Crystals of three elements, calculated density, volume per atom and formation energy

Below are density, volume per atom and formation energy of 14 crystals of three elements. All values come from TM calculations in VASP.

| crystal | structure | density (g/cm³) | volume per atom (Å³) | formation energy (eV/atom) |
|---|---|---|---|---|
| CdBiO3 | R3 | 8.5 | 14.5 | -1.149 |
| Sn3PbTe4 | Pm-3m | 7.0 | 31.7 | -0.321 |
| In3SbP2 | I-4m2 | 5.2 | 28.2 | -0.077 |
| ScTaN2 | P6_3/mmc | 9.8 | 10.8 | -1.751 |
| ScIn2N3 | Immm | 7.1 | 12.3 | -0.577 |
| TaW2N3 | R32 | 15.7 | 10.4 | -0.510 |
| Ta2VN3 | R32 | 12.4 | 10.1 | -1.253 |
| Y2ScN3 | Immm | 5.4 | 13.6 | -1.851 |
| BaTiS3 | cubic perovskite | 4.2 | 22.0 | -1.799 |
| Zr3WSi2 | Fmm2 | 8.1 | 17.5 | -0.717 |
| YTaN2 | P6_3/mmc | 10.3 | 12.0 | -1.565 |
| V3WSi2 | Fmm2 | 8.1 | 13.4 | -0.495 |
| TaMo2N3 | R32 | 11.1 | 10.3 | -0.691 |
| In3NiPd | P3m1 | 9.2 | 18.5 | -0.351 |

- The volume per atom and the density largely run against each other: a larger volume per atom usually comes with a lower density.
- An exception: the volume per atom of In3NiPd is larger than that of ScIn2N3 (18.5 Å³ against 12.3 Å³), whereas its density is higher (9.2 g/cm³ against 7.1 g/cm³).
- Density is mean atomic mass over volume per atom. For In3NiPd the mean atomic mass is 102 u, for ScIn2N3 only 53 u, which makes In3NiPd denser even with its larger volume per atom.
- The density is highest for TaW2N3, at 15.7 g/cm³, and lowest for BaTiS3, at 4.2 g/cm³.
- The mean density is 11.9 g/cm³ for the 5 crystals that contain tantalum and 7.0 g/cm³ for the remainder.